We report electron affinity, minimum direct gap and surface energy of 6 films with (100) faces, all computed with PBEsol using Quantum ESPRESSO.

```
crystal          crystal structure    film  electron affinity (eV)  minimum direct gap (eV)  surface energy (J/m²)
BaBiBrO2(100)                 I4mm   8.1 Å                    2.84                      2.1                    0.6
Sr2HfSnO6(100)                I4/m   5.7 Å                    2.49                      3.1                    1.1
BaHfTe3(100)                  Pnma   4.0 Å                    4.34                      0.3                    0.7
Si2GeC(100)                 Pmn2_1  10.2 Å                    4.63                      0.7                    1.1
Zn5TeSe2S2(100)               Imm2   8.0 Å                    3.74                      1.5                    0.4
Al2GaP3(100)                 I-4m2   5.8 Å                    5.22                      0.6                    1.0
```

A larger minimum direct gap tends to go with a smaller electron affinity. Compared with BaHfTe3(100), Si2GeC(100) has a larger minimum direct gap, 0.7 eV against 0.3 eV, but a larger electron affinity, 4.63 eV against 4.34 eV. The minimum direct gap is largest for Sr2HfSnO6(100), at 3.1 eV, and smallest for BaHfTe3(100), at 0.3 eV.